This table gives calculated values of the outward shift of the neighbours and maximum shift of a host atom for 15 point defects in crystals that contain selenium. The calculations used PBEsol as implemented in the unnamed plane-wave code.

| crystal | crystal structure | defect | mean outward shift of neighbours (Å) | max. shift of a host atom (Å) |
|---|---|---|---|---|
| GeSb2Se4 | R-3m | Ge-on-Sb antisite, +1.5% biaxial strain in the (0001) plane, cell of 28 atoms | -0.2 | 0.31 |
| Zn2Hg3Te4Se | R3m | Zn vacancy (next to 4 Te), cell of 29 atoms | -0.2 | 0.37 |
| HfPtTe2Se2 | – | Te vacancy (next to 1 Hf and 2 Pt), sheet, cell of 35 atoms | -0.1 | 0.65 |
| YbTlSeS | R3m | S-on-Se antisite, cell of 28 atoms | -0.1 | 0.07 |
| VSeO4 | P2_1/c | O vacancy (next to 1 Se and 2 V), cell of 47 atoms | -0.1 | 0.23 |
| Ag4Bi4Se7S | R3m | Se-on-Bi antisite (next to 1 S and 5 Se), cell of 32 atoms | -0.1 | 0.41 |
| FeCu2Se2S | P3m1 | Fe-on-Cu antisite (next to 4 S), cell of 36 atoms | 0.0 | 0.08 |
| Sn3Pb3Te4Se2 | P-1 | Se-on-Sn antisite (site 2 of 2), cell of 36 atoms | 0.0 | 0.31 |
| ThGeSe | I4/mmm | Th vacancy, cell of 29 atoms | 0.0 | 0.10 |
| ZnAlGaSe4 | I-4 | Ga-on-Al antisite, cell of 35 atoms | 0.0 | 0.02 |
| Mg2SnPbSe4 | Pmm2 | Pb-on-Sn antisite, cell of 32 atoms | 0.0 | 0.03 |
| MnSeO4 | Cmcm | Mn-on-Se antisite, cell of 36 atoms | 0.0 | 0.11 |
| GeSnSeS | R3m | Ge vacancy, cell of 27 atoms | 0.1 | 0.20 |
| Pt3Se4S2 | C2/m | Pt vacancy (site 1 of 2), cell of 26 atoms | 0.1 | 0.44 |
| TaNb3Se8 | P2/m | Se vacancy (site 2 of 4), cell of 23 atoms | 0.3 | 0.33 |

Among these crystals, the maximum shift of a host atom is largest for the Te vacancy in HfPtTe2Se2 and smallest for the Ga-on-Al antisite in ZnAlGaSe4, at 0.65 Å and 0.02 Å respectively. No consistent pattern links the outward shift of the neighbours to the maximum shift of a host atom in these data. Of the crystals listed, 3 contain tellurium. Their mean maximum shift of a host atom is 0.44 Å, while that of the others is 0.19 Å.